**Volume per atom and minimum direct gap of crystals that contain boron**

For 13 crystals that contain boron, the volume per atom and minimum direct gap were calculated with PBEsol using VASP 6.6.1. The results are given in the table. The mean atomic mass in the table is determined by the composition alone and is not an output of the calculations.

```
crystal           volume per atom (Å³)  mean atomic mass (u)  minimum direct gap (eV)
BaSnB2O6 (R-3)                  12.959                  37.4                     4.06
Al7BN8 (P3m1)                    9.933                  19.5                     4.04
BPO4 (C2)                       10.427                  17.6                     3.77
AlGa2B3N6 (Cm)                   8.429                  23.6                     3.68
ZnCdB4H16 (Cmm2)                 8.418                  10.8                     3.62
HfBN2Cl (I-4m2)                 13.231                  50.6                     3.17
BPS4 (I-4)                      18.503                  28.3                     2.29
B2Se3 (P3_121)                  20.987                  51.7                     1.56
GaB2Sb2As (Imm2)                19.351                  68.3                     1.11
Al2BAs2P (I-4m2)                18.869                  40.9                     0.95
B7Sb4P3 (R3m)                   15.160                  46.8                     0.79
AlGa2BP4 (P3m1)                 17.995                  37.6                     0.64
Ga2BAs3 (I-4m2)                 19.405                  62.5                     0.54
```

With some exceptions, the crystals with a higher mean atomic mass are also those with a larger volume per atom. Although the mean atomic mass of HfBN2Cl (50.6 u) is higher than that of BPS4 (28.3 u), the volume per atom of HfBN2Cl (13.231 Å³) is smaller than that of BPS4 (18.503 Å³).

The volume per atom ranges from 8.418 Å³ for ZnCdB4H16 to 20.987 Å³ for B2Se3. Grouping the table by whether the crystals contain nitrogen gives a mean volume per atom of 10.531 Å³ for those 3 crystals and 16.207 Å³ for the others. It cannot be concluded from these calculations that all of the crystals can be made. Some have not been realized outside computation.